Formation energy, volume per atom and minimum direct gap across crystals that contain germanium

For 7 crystals that contain germanium, I ran SCAN calculations in GPAW 26.7.0 and collected the formation energy, volume per atom and minimum direct gap in the table below. The mean atomic mass column needs no calculation, since it is fixed by the formula.

| crystal | formation energy (eV/atom) | volume per atom (Å³) | mean atomic mass (u) | minimum direct gap (eV) |
|---|---|---|---|---|
| Si6GeSn (P-42m) | 0.09 | 21.936 | 45 | 0.35 |
| SiGe (P-6m2) | 0.04 | 21.287 | 50 | 0.80 |
| SiGe (wurtzite) | 0.04 | 21.273 | 50 | 0.78 |
| Ca4GeBr4 (P-43m) | -1.58 | 35.329 | 61 | 0.69 |
| Ru4SiGe3 (R3) | -0.45 | 13.785 | 81 | 0.34 |
| Ba4GeBr4 (P-43m) | -1.76 | 47.544 | 105 | 0.29 |
| ZrPtGe (half-Heusler) | -1.34 | 19.067 | 120 | 2.15 |

Of all entries, Si6GeSn has the highest formation energy (0.09 eV/atom), while the formation energy of Ba4GeBr4 is lowest (-1.76 eV/atom). The mean atomic mass and the formation energy tend to move in opposite directions in this table. The trend breaks for Ru4SiGe3 and Ca4GeBr4. Although Ru4SiGe3 has the higher mean atomic mass of the two (81 u and 61 u), its formation energy is higher, at -0.45 eV/atom against -1.58 eV/atom. The mean formation energy is -0.07 eV/atom among the 4 crystals that contain silicon and -1.56 eV/atom among the others.